## Crystals that contain aluminium: volume per atom and density

I ran PET-OMAD-S+D3(BJ) calculations in UPET for 8 crystals that contain aluminium. The table gives their volume per atom and density. Unlike the other columns, the mean atomic mass is fixed by the formula.

```
crystal        structure  volume per atom (Å³)  density (g/cm³)  mean atomic mass (u)
AlIn2Sb2As          Imm2                29.269              5.4                  95.8
Al2GaInSb4            Cm                29.198              5.2                  90.7
Al2InAs3            P3m1                23.858              4.6                  65.6
Al4SbAs3             R3m                23.624              4.0                  56.8
AlInAsP               Pm                23.406              4.4                  61.9
AlGa7In4As6P6         P1                22.430              5.0                  67.1
AlGa3SbP3           P3m1                21.434              4.4                  56.4
ScAl2N3               Cm                11.322              3.4                  23.5
```

The density ranges from 3.4 g/cm³ for ScAl2N3 to 5.4 g/cm³ for AlIn2Sb2As. Crystals with a higher density mostly have a higher mean atomic mass as well. It is a tendency, not a strict rule.

Compare AlGa3SbP3 with Al4SbAs3. AlGa3SbP3 has the higher density of the two, 4.4 g/cm³ against 4.0 g/cm³. Its mean atomic mass is still lower, 56.4 u against 56.8 u. Why is Al4SbAs3 less dense than AlGa3SbP3, although its atoms are heavier? The volume per atom explains it fully. For Al4SbAs3 it is 23.624 Å³, and for AlGa3SbP3 it is 21.434 Å³. Density is mean atomic mass over volume per atom, so the larger volume more than offsets the larger mass.